The table lists the density and band gap of 11 crystals of three elements. All values were calculated with r2SCAN in GPAW.

```
crystal   structure  density (g/cm³)  band gap (eV)
Cu3SbTe4       Fmm2            6.136          0.000
GaIn2Sb3         Cc            5.630          0.189
CdPbO3         R-3c            8.461          0.000
GeSnPb2       P-4m2            7.189          0.000
Li7Cu2N3       R-3m            2.773          0.355
NaSnSb       P6_3mc            4.592          0.231
LaAgO2         R-3m            5.942          3.314
ZrTaC2         R-3m           10.264          0.000
HfCrFe2      P4/mmm           10.891          0.000
Ca2FeH6       Fm-3m            2.762          2.016
Pt3IrSi4         Pm           12.407          0.000
```

- The density tends to fall as the band gap rises. When the band gap is larger, the density is mostly lower.
- LaAgO2 and Li7Cu2N3 break the pattern. The band gap is 3.314 eV for LaAgO2 and 0.355 eV for Li7Cu2N3. The density is 5.942 g/cm³ for LaAgO2 and 2.773 g/cm³ for Li7Cu2N3, so that of LaAgO2 is higher.
- In this table, the density of Pt3IrSi4 is the highest, at 12.407 g/cm³. That of Ca2FeH6 is the lowest, at 2.762 g/cm³.